# A table of point defects in crystals that contain titanium and their maximum gap near the Fermi level and maximum atomic spin moment

For a first look at point defects in crystals that contain titanium, the table shows the maximum gap near the Fermi level and maximum atomic spin moment of 11 of them, as calculated with PBE in VASP.

```
crystal	crystal structure	defect	max. gap near the Fermi level (eV)	max. spin moment of an atom (μB)
TiMnO3	R3c	Mn-on-Ti antisite, cell of 40 atoms	0.342	4.261
BaSrTi2O6	P4mm	Fe-doped, cell of 30 atoms	0.595	3.138
TiSiO4	I4_1md	16.7% V	0.680	0.977
Sr2TiSnO6	I4/m	V-doped, cell of 40 atoms	1.821	0.925
BaSr2Ti3O9	P-3m1	V-doped, cell of 45 atoms	1.424	0.670
Sr3Ti2O7	I4/mmm	Ti vacancy, cell of 23 atoms	1.533	0.621
HfTiO4	Pmma	12.5% N	1.122	0.534
Mg2TiGeO6	R3	F-doped, cell of 40 atoms	3.158	0.445
TiO2	P3_121	Ti vacancy, cell of 26 atoms	2.020	0.379
TiSi2O6	C222	Sb-doped, cell of 36 atoms	1.854	0.224
SrTiO3	cubic perovskite	Sr vacancy, cell of 39 atoms	1.940	0.001
```

As a general tendency, the maximum gap near the Fermi level is smaller where the maximum atomic spin moment is larger. V-doped Sr2TiSnO6 and HfTiO4 with 12.5% N go against this. With 0.925 μB, V-doped Sr2TiSnO6 has the larger maximum atomic spin moment (for HfTiO4 with 12.5% N it is 0.534 μB), but the maximum gap near the Fermi level of V-doped Sr2TiSnO6, 1.821 eV, is larger than that of HfTiO4 with 12.5% N, 1.122 eV.

A further exception shows up when we compare F-doped Mg2TiGeO6 with Sb-doped TiSi2O6. Even though F-doped Mg2TiGeO6 has the larger maximum atomic spin moment of the two (0.445 μB versus 0.224 μB), the maximum gap near the Fermi level of F-doped Mg2TiGeO6 is larger, with 3.158 eV while Sb-doped TiSi2O6 reaches 1.854 eV. The largest maximum gap near the Fermi level belongs to F-doped Mg2TiGeO6 (3.158 eV), and the smallest to the Mn-on-Ti antisite in TiMnO3 (0.342 eV).